### Results for point defects in crystals that contain oxygen: density of states near the Fermi level and distance to the site's neighbours

Using the unnamed code at the r2SCAN+rVV10 level, we obtain the density of states near the Fermi level and distance to the site's neighbours of 12 point defects in crystals that contain oxygen, listed in the table.

```
crystal  crystal structure                      defect  DOS within 0.4 eV of the Fermi level (states/eV per atom)  mean distance to neighbours (Å)
VO2               P4_2/mnm  Pb-doped, cell of 24 atoms                                                      0.349                            2.147
NaTiO2                 R3m  Zr-doped, cell of 28 atoms                                                      0.379                            2.108
TaWO4              P-42_1m  Cl-doped, cell of 24 atoms                                                      0.315                            2.405
SrCuO2              P4/mmm   F-doped, cell of 32 atoms                                                      0.164                            2.070
Ti2O             CdI2 type                     5.56% N                                                      0.359                            2.093
CoPtO2                R-3m  Zr-doped, cell of 28 atoms                                                      0.284                            2.062
SrCu2O3               Cmmm   F-doped, cell of 36 atoms                                                      0.305                            2.081
La5Sn3O             I4/mcm  Cl-doped, cell of 36 atoms                                                      0.819                            2.740
Sr2RuO4             I4/mmm  Bi-doped, cell of 35 atoms                                                      0.368                            2.090
BaRuO3            P6_3/mmc  Sb-doped, cell of 30 atoms                                                      0.587                            1.986
Ga2CO                  R3m   F-doped, cell of 28 atoms                                                      0.074                            2.251
MgCu2O3               Pmmn   N-doped, cell of 48 atoms                                                      0.323                            1.975
```

For these crystals, knowing the density of states near the Fermi level tells us little about the distance to the site's neighbours. Cl-doped La5Sn3O gives the highest density of states near the Fermi level, 0.819 states/eV per atom. At the other end, F-doped Ga2CO gives 0.074 states/eV per atom.